We calculated the densities for 15 crystals of two elements using PBE in the unnamed code, and the results are gathered in the table. The mean atomic mass column is derived from the formula and is not a computed property.

| crystal | structure | density (g/cm³) | mean atomic mass (u) |
|---|---|---|---|
| HfPb2 | P6/mmm | 12.2 | 197.6 |
| Ni2Pt3 | P-6m2 | 16.5 | 140.5 |
| Nb2Ag | cubic Laves | 8.7 | 97.9 |
| Ti2Os | I4_1/amd | 9.1 | 95.3 |
| Cu3Re | Cu3Au type | 12.2 | 94.2 |
| MgTe | zinc blende | 3.7 | 76.0 |
| AuSi3 | P6_3/mmc | 7.2 | 70.3 |
| Al3Te2 | R-3c | 3.8 | 67.2 |
| BSe3 | Cu3Au type | 5.6 | 61.9 |
| ZrS2 | Imma | 4.1 | 51.8 |
| HgH3 | Cu3Au type | 9.4 | 50.9 |
| Al2Cu3 | P-3m1 | 5.9 | 48.9 |
| GaS2 | R3m | 4.0 | 44.6 |
| BeGe | P-3m1 | 4.4 | 40.8 |
| Ti4C3 | P6/mmm | 3.3 | 32.5 |

Of all entries, Ni2Pt3 has the highest density (16.5 g/cm³) and Ti4C3 has the lowest density (3.3 g/cm³). By and large, the density and the mean atomic mass rise together here: where the density is higher, the mean atomic mass is usually higher too. A case that breaks the pattern is Al2Cu3. Its density of 5.9 g/cm³ is higher than the 3.7 g/cm³ of MgTe, and yet its mean atomic mass, at 48.9 u, is lower than the 76.0 u of MgTe. MgTe is the less dense of the two even though its atoms are heavier than those of Al2Cu3. The reason is that they take up more room, 34.5 Å³ per atom against 13.7 Å³, and density is mean atomic mass divided by volume per atom. The same kind of exception appears for HgH3 and AuSi3. The density of HgH3 is higher (9.4 g/cm³ against 7.2 g/cm³ for AuSi3), and still its mean atomic mass is lower, with 50.9 u compared with 70.3 u. For AuSi3 against HgH3, the heavier atoms are outweighed by the larger volume per atom: 16.3 Å³ for AuSi3 and 9.0 Å³ for HgH3. Since density is mean atomic mass divided by volume per atom, AuSi3 is the less dense crystal.